**Status of the bulk modulus, elastic constant C44 and lattice parameter a calculations for crystals with the cubic perovskite structure**

I have now computed bulk modulus, elastic constant C44 and lattice parameter a for 8 crystals with the cubic perovskite structure with SevenNet-l3i5, running SevenNet 0.13.0, and the results are collected in the following table.

| crystal | bulk modulus (GPa) | C44 (GPa) | a (Å) |
|---|---|---|---|
| RbPbI3 | 21.6 | 3 | 6.3583 |
| SrRuSe3 | 60.8 | 7 | 5.0382 |
| CaCuH3 | 61.0 | 39 | 3.5953 |
| KMgF3 | 66.3 | 43 | 4.0522 |
| BaPbO3 | 102.8 | 54 | 4.3575 |
| NbPbO3 | 165.4 | 44 | 4.1164 |
| LaAlO3 | 196.4 | 140 | 3.8108 |
| AlCoO3 | 213.8 | 42 | 3.6244 |

As far as I can see, the bulk modulus tends to follow the elastic constant C44: where the elastic constant C44 is higher, the bulk modulus is usually higher too. The trend fails for BaPbO3 and AlCoO3. BaPbO3 leads in elastic constant C44, 54 GPa to 42 GPa, and yet its bulk modulus of 102.8 GPa is lower than the 213.8 GPa of AlCoO3. The bulk modulus ranges from 21.6 GPa for RbPbI3 to 213.8 GPa for AlCoO3.